PET-OMat-S+D3(BJ) calculations in UPET 0.3.1 supply the transverse speed of sound, bulk modulus and mean nearest-neighbour distance for the 16 crystals that contain silicon of this table. The column of mean atomic mass is taken from the formula of each crystal.

\begin{tabular}{lrrrrr}
\hline
crystal & structure & transverse speed of sound (km/s) & mean atomic mass (u) & bulk modulus (GPa) & mean nearest-neighbour distance (Å) \\
\hline
Si5GeN8 & Pm & 5.5 & 23.2 & 226.81 & 1.740 \\
Zr3Si3N8 & R-3m & 3.5 & 33.6 & 219.18 & 1.975 \\
Si7SnC8 & Cm & 6.5 & 25.7 & 202.11 & 1.890 \\
Ti2NiPtSi2 & Pmc2\_1 & 3.5 & 67.6 & 192.88 & 2.402 \\
Si3SnC4 & P-43m & 5.8 & 31.4 & 188.09 & 1.937 \\
MgZnIn2Si2N6 & P1 & 4.0 & 38.3 & 161.20 & 1.854 \\
Zr3Si3N8 & Imm2 & 3.5 & 33.6 & 156.20 & 1.813 \\
MgInSiN3 & Cc & 4.2 & 34.9 & 156.17 & 1.858 \\
Hf3Si3N8 & P-6 & 2.5 & 52.3 & 142.78 & 1.828 \\
Zr3HfSi4S4 & I4mm & 4.2 & 57.7 & 132.41 & 2.583 \\
MgZnSi2As4 & I-4 & 2.9 & 55.7 & 68.77 & 2.400 \\
Ga2CdSiAs4 & I-42m & 2.6 & 72.5 & 64.94 & 2.423 \\
Cu4SiCS6 & C2 & 2.3 & 40.6 & 61.52 & 1.996 \\
Cu2HgSiTe4 & Ama2 & 1.7 & 108.3 & 54.33 & 2.582 \\
CdCu2SiTe4 & Aem2 & 1.8 & 97.2 & 53.93 & 2.576 \\
CdCu2SiTe4 & Ama2 & 1.8 & 97.2 & 53.89 & 2.581 \\
\hline
\end{tabular}

The bulk modulus and the transverse speed of sound mostly rise together across the table. Zr3Si3N8 (R-3m) has a higher bulk modulus than MgInSiN3 (219.18 GPa against 156.17 GPa). Its transverse speed of sound, at 3.5 km/s, is nevertheless lower than the 4.2 km/s of MgInSiN3. Crystals that contain copper, 4 in number, average 1.9 km/s in transverse speed of sound. The remaining ones average 4.1 km/s. Of the crystals listed, Si7SnC8 has the highest transverse speed of sound, at 6.5 km/s, and Cu2HgSiTe4 the lowest, at 1.7 km/s.